The 8 tin-doped crystals in the table below were treated with r2SCAN in GPAW 26.7.0, and their calculated change in volume per atom, substitution energy and distance to the site's neighbours are listed.

| crystal | crystal structure | defect | change in volume (%) | substitution energy (eV) | mean distance to neighbours (Å) |
|---|---|---|---|---|---|
| Al2SbAs | R3m | Sn-doped, cell of 28 atoms | 0.01 | 1.5 | 2.61 |
| Al2GaSb3 | P3m1 | Sn-doped, cell of 24 atoms | 0.12 | 1.0 | 2.64 |
| InBSb2 | P-4m2 | Sn-doped, cell of 32 atoms | 0.54 | 0.9 | 2.79 |
| Ga2Te5 | I4/m | Sn-doped, cell of 28 atoms | 1.33 | 1.2 | 2.90 |
| Si7Ge | P-43m | Sn-doped, cell of 32 atoms | 1.47 | 0.5 | 2.54 |
| IrGe4 | P3_121 | Sn-doped, cell of 30 atoms | 1.47 | 0.2 | 2.68 |
| SiGe2 | I-4m2 | Sn-doped, cell of 30 atoms | 1.52 | 0.3 | 2.58 |
| Al2Cu | antifluorite | Sn-doped, cell of 24 atoms | 1.82 | 0.6 | 2.56 |

Broadly speaking, the substitution energy and the change in volume per atom move in opposite directions: where the former is higher, the latter is usually smaller. Sn-doped Al2Cu and Sn-doped IrGe4 depart from this pattern: with 0.6 eV against 0.2 eV, Sn-doped Al2Cu has the higher substitution energy, yet its change in volume per atom of 1.82 % is larger than the 1.47 % found for Sn-doped IrGe4.

At 1.5 eV, the substitution energy of Sn-doped Al2SbAs is the highest in the set. The lowest value, 0.2 eV, belongs to Sn-doped IrGe4. Averaged over the 3 crystals that contain germanium, the substitution energy is 0.3 eV. For the other crystals the mean is 1.0 eV. Defect energies refer to neutral defects and to atoms exchanged with the pure elements.